Calculated effective electron mass, density, effective hole mass and band gap of crystals that contain scandium

Below are 8 crystals that contain scandium. The effective electron mass, density, effective hole mass and band gap shown for them are LDA results from SIESTA 5.4.2.

```
crystal      structure  electron mass (mₑ)  density (g/cm³)  hole mass (mₑ)  band gap (eV)
ScBN2              R3m                 1.3             3.63           2.456          2.430
ScInSi2O7           C2                 0.5             4.32           2.215          3.577
Sc2AlGaInN5       Imm2                 0.4             5.94           0.473          1.358
ScAlGa2Se6          R3                 0.3             5.32           0.801          0.679
YScAl2N4          Pmm2                 0.3             4.84           0.429          0.634
YScIn2N4          Pmm2                 0.3             6.99           0.673          1.468
Y2ScInN4          P2/m                 0.2             6.35           0.386          0.638
ScIn3N4           P3m1                 0.1             6.18           0.381          0.748
```

The density and the effective electron mass tend to go opposite ways. A higher density usually comes with a smaller effective electron mass. There can be exceptions. Compare Sc2AlGaInN5 with YScAl2N4. The density is 5.94 g/cm³ for Sc2AlGaInN5 and 4.84 g/cm³ for YScAl2N4. The effective electron mass is 0.4 mₑ for Sc2AlGaInN5 and 0.3 mₑ for YScAl2N4. So here the trend breaks, since the effective electron mass of Sc2AlGaInN5 is larger. YScIn2N4 has the highest density here, 6.99 g/cm³. ScBN2 has the lowest, 3.63 g/cm³.

Measured volumes are usually a little larger than those from LDA. So densities from LDA are slightly too high.